### The density of states near the Fermi level and Fermi velocity of crystals of two elements

The following table gives calculated density of states near the Fermi level and Fermi velocity for 10 crystals of two elements. The calculations used PBE as implemented in FLEUR. The crystal structures were relaxed beforehand with PBEsol. Unlike the other columns, the mean atomic mass derives from the formula rather than from the calculations.

```json
[
  {"crystal": "TiAl (P-3m1)", "DOS within 0.2 eV of the Fermi level (states/eV per atom)": 0.753, "mean Fermi velocity (×10⁵ m/s)": 3.7, "mean atomic mass (u)": 37.4},
  {"crystal": "ScPt3 (Cu3Au type)", "DOS within 0.2 eV of the Fermi level (states/eV per atom)": 0.662, "mean Fermi velocity (×10⁵ m/s)": 4.0, "mean atomic mass (u)": 157.5},
  {"crystal": "AlAu3 (Cu3Au type)", "DOS within 0.2 eV of the Fermi level (states/eV per atom)": 0.322, "mean Fermi velocity (×10⁵ m/s)": 10.9, "mean atomic mass (u)": 154.5},
  {"crystal": "TiAl2 (I4/mmm)", "DOS within 0.2 eV of the Fermi level (states/eV per atom)": 0.517, "mean Fermi velocity (×10⁵ m/s)": 4.6, "mean atomic mass (u)": 33.9},
  {"crystal": "Ag3Hg (Cu3Au type)", "DOS within 0.2 eV of the Fermi level (states/eV per atom)": 0.255, "mean Fermi velocity (×10⁵ m/s)": 13.3, "mean atomic mass (u)": 131.1},
  {"crystal": "TaAl (CsCl type)", "DOS within 0.2 eV of the Fermi level (states/eV per atom)": 0.962, "mean Fermi velocity (×10⁵ m/s)": 4.4, "mean atomic mass (u)": 104.0},
  {"crystal": "HfPt (CsCl type)", "DOS within 0.2 eV of the Fermi level (states/eV per atom)": 0.790, "mean Fermi velocity (×10⁵ m/s)": 6.2, "mean atomic mass (u)": 186.8},
  {"crystal": "LiCd (CsCl type)", "DOS within 0.2 eV of the Fermi level (states/eV per atom)": 0.312, "mean Fermi velocity (×10⁵ m/s)": 11.2, "mean atomic mass (u)": 59.7},
  {"crystal": "ScGe (Cmcm)", "DOS within 0.2 eV of the Fermi level (states/eV per atom)": 0.504, "mean Fermi velocity (×10⁵ m/s)": 4.4, "mean atomic mass (u)": 58.8},
  {"crystal": "TiAu (CsCl type)", "DOS within 0.2 eV of the Fermi level (states/eV per atom)": 1.304, "mean Fermi velocity (×10⁵ m/s)": 2.7, "mean atomic mass (u)": 122.4}
]
```

The Fermi velocity is highest for Ag3Hg, with 13.3 ×10⁵ m/s, and lowest for TiAu, with 2.7 ×10⁵ m/s. As the density of states near the Fermi level increases, the Fermi velocity tends to decrease.

Take HfPt and ScGe. The density of states near the Fermi level of HfPt is higher, 0.790 states/eV per atom against 0.504 states/eV per atom, but its Fermi velocity, 6.2 ×10⁵ m/s, is higher than that of ScGe, 4.4 ×10⁵ m/s. Averaged over the 3 crystals that contain titanium, the Fermi velocity is 3.7 ×10⁵ m/s, compared with 7.8 ×10⁵ m/s for the remaining entries.